### On the volume per atom and density of crystals that contain gallium

Listed below are the volume per atom and density of 9 crystals that contain gallium, each of them calculated at the GFN1-xTB level with tblite.

```
crystal       structure  volume per atom (Å³)  density (g/cm³)
Al5GaAs6           P3m1                 22.05             4.11
Al3GaSbAs2P          Cm                 22.89             4.11
Al6Ga2P7N            Cm                 20.47             2.70
Ga3As2P              Cc                 23.47             4.60
Al2Ga2BiAs3          Pm                 26.39             4.93
Al3GaAsP3           R3m                 21.68             3.05
ScGa3O6              R3                 10.08             5.77
Al5Ga3B2As10        R3m                 20.99             4.41
Al3GaAs2P2          R3m                 21.81             3.45
```

Of all the crystals listed, Al2Ga2BiAs3 shows the largest volume per atom (26.39 Å³), while the smallest volume per atom belongs to ScGa3O6 (10.08 Å³). No clear relation between the density and the volume per atom emerges from these results. The relation used here is that density equals mean atomic mass over volume per atom, with the result in g/cm³ obtained by multiplying by 1.6605 when mass is in u and volume in Å³.